For each of 9 point defects in crystals that contain tellurium, the workflow calculated the gap between filled and empty levels, maximum shift of a host atom and defect formation energy with PBEsol, using VASP. The results are collected in the following table.

| crystal | crystal structure | defect | gap between filled and empty levels (eV) | max. shift of a host atom (Å) | defect formation energy (eV) |
|---|---|---|---|---|---|
| WTeSe | – | Se-on-Te antisite, sheet, cell of 36 atoms | 1.317 | 0.068 | −0.80 |
| SnPb3Te4 | Pm-3m | Pb-on-Sn antisite, cell of 32 atoms | 0.099 | 0.038 | −0.20 |
| ReTeS | F-43m | S-on-Te antisite, cell of 24 atoms | 0.000 | 0.091 | −0.02 |
| BiSb3Te6 | – | Sb-on-Te antisite (site 4 of 6), sheet, cell of 20 atoms | 0.000 | 0.115 | 1.02 |
| Sn4Pb2Te3Se3 | P2/m | Se-on-Pb antisite (next to 4 Se and 2 Te), cell of 24 atoms | 0.000 | 0.346 | 1.82 |
| MgZn3Te4 | I-42m | Zn vacancy (site 2 of 2), cell of 31 atoms | 0.000 | 0.199 | 2.43 |
| AlInTeC | R3m | Al vacancy, cell of 27 atoms | 0.000 | 0.376 | 3.04 |
| Zn3Te2Se | I-4m2 | Se vacancy, cell of 29 atoms | 1.455 | 0.771 | 3.33 |
| ScBiTeO2 | Fmm2 | Bi-on-Sc antisite, −2% biaxial strain in the (110) plane, cell of 25 atoms | 0.728 | 0.101 | 4.86 |

Among all entries, the Bi-on-Sc antisite in ScBiTeO2 shows the highest defect formation energy and the Se-on-Te antisite in WTeSe the lowest defect formation energy, with values of 4.86 eV and −0.80 eV respectively. As a broad tendency, the crystals with a higher defect formation energy are also the ones with a larger maximum shift of a host atom, though not in every case. The tendency does not hold for the Bi-on-Sc antisite in ScBiTeO2 and the Se-on-Pb antisite in Sn4Pb2Te3Se3. Here the crystal with the higher defect formation energy is the Bi-on-Sc antisite in ScBiTeO2 (4.86 eV against 1.82 eV), but the maximum shift of a host atom of the Bi-on-Sc antisite in ScBiTeO2 (0.101 Å) is smaller than that of the Se-on-Pb antisite in Sn4Pb2Te3Se3 (0.346 Å). Here the defects carry no charge, and their energies are stated relative to exchanging atoms with the pure elements.